7 crystals that contain sulfur, each with its shear modulus, longitudinal speed of sound and formation energy. The numbers come from my PBEsol calculations in the unnamed plane-wave code.

```
crystal,structure,shear modulus (GPa),longitudinal speed of sound (km/s),formation energy (eV/atom)
BaZrS3,Pnma,32,4.61,-1.9141
In3BiS6,P2_1/m,19,3.24,-0.5355
Y4Cu4SeS3O4,I4mm,44,5.16,-2.0815
Hg4TeSe2S,P3m1,13,2.91,-0.1643
HfZnCu2S4,I-42m,17,4.48,-0.8047
CdSn2Se2S,P3m1,25,3.93,-0.4549
Cd4Te2SeS,P2/m,26,3.76,-0.3564
```

The longitudinal speed of sound and the shear modulus tend to rise together in this table. HfZnCu2S4 and Cd4Te2SeS go against this. HfZnCu2S4 has the higher longitudinal speed of sound (4.48 km/s against 3.76 km/s), yet its shear modulus is lower: 17 GPa against 26 GPa. The shear modulus is highest for Y4Cu4SeS3O4, with 44 GPa, and lowest for Hg4TeSe2S, with 13 GPa.